In this example, GPAW with local orbitals and LDA were used to calculate the band gap and electron affinity for 7 single layers, and the results are collected in the table below. As a preparation step, all crystal structures were relaxed with rev-vdW-DF2.

```
crystal  band gap (eV)  electron affinity (eV)
MgCl2            6.064                     2.7
SiC              2.374                     2.8
PbSe             1.186                     3.5
GeI2             2.119                     3.7
CdSiCl6          3.642                     3.8
MoTe2            1.063                     4.0
BSb              0.382                     4.3
```

One trend stands out: when the electron affinity is larger, the band gap is in most cases smaller. Not every pair follows it. Compare CdSiCl6 and PbSe: the electron affinity of CdSiCl6 is 3.8 eV, that of PbSe is 3.5 eV, but for the band gap we find 3.642 eV for CdSiCl6 and 1.186 eV for PbSe, so the band gap of CdSiCl6 is larger.